Fermi velocity, lattice parameter c and density of states near the Fermi level in a set of crystals of the NiAs type

The table lists 7 crystals of the NiAs type. For each, it gives the Fermi velocity, lattice parameter c and density of states near the Fermi level. All values were calculated with rev-vdW-DF2 in VASP.

```
crystal	mean Fermi velocity (×10⁵ m/s)	c (Å)	DOS within 0.2 eV of the Fermi level (states/eV per atom)
AlCu	7.7	8.12	0.273
SnSe	6.1	7.53	0.175
SnTe	6.0	7.89	0.156
SnS	5.5	7.30	0.156
ScS	4.0	6.38	0.596
FeTe	3.0	5.03	0.914
ScTe	2.9	6.95	0.837
```

AlCu has the largest lattice parameter c in the table, at 8.12 Å. FeTe has the smallest, at 5.03 Å. A higher Fermi velocity mostly goes with a larger lattice parameter c. The link is not strict. An exception is SnSe compared with SnTe. Its Fermi velocity is higher: 6.1 ×10⁵ m/s versus 6.0 ×10⁵ m/s. Its lattice parameter c is smaller: 7.53 Å versus 7.89 Å. Split the table into two groups. The 3 crystals that contain tin have a mean lattice parameter c of 7.57 Å. The rest average 6.62 Å.